Antimony-doped crystals: distance to the site's neighbours and change in volume per atom

I ran GFN1-xTB calculations in tblite 0.8.0 on 12 antimony-doped crystals, and the table below collects their distance to the site's neighbours and change in volume per atom.

```
crystal   crystal structure                      defect  mean distance to neighbours (Å)  change in volume (%)
Ge6SnC                 P3m1  Sb-doped, cell of 32 atoms                            2.449                  −0.4
AlAs               wurtzite  Sb-doped, cell of 48 atoms                            2.572                   0.6
Al5As2P3                R3m  Sb-doped, cell of 30 atoms                            2.572                   0.9
Al4As3P                Amm2  Sb-doped, cell of 32 atoms                            2.576                   0.9
AlGa2As3               C222  Sb-doped, cell of 24 atoms                            2.608                   1.9
Si4Ge3Sn                 Cm  Sb-doped, cell of 32 atoms                            2.638                  −0.2
WMoSe3S                P3m1  Sb-doped, cell of 36 atoms                            2.666                   1.9
SiGe3                  P3m1  Sb-doped, cell of 36 atoms                            2.672                   0.9
Ge11Sn5                Pmm2  Sb-doped, cell of 32 atoms                            2.686                   0.4
GeSn                   P3m1  Sb-doped, cell of 24 atoms                            2.709                   1.3
InP             zinc blende  Sb-doped, cell of 32 atoms                            2.783                   1.2
MoSeS                P6_3mc  Sb-doped, cell of 24 atoms                            2.827                  −1.9
```

In this table, the distance to the site's neighbours and the change in volume per atom show no clear relation.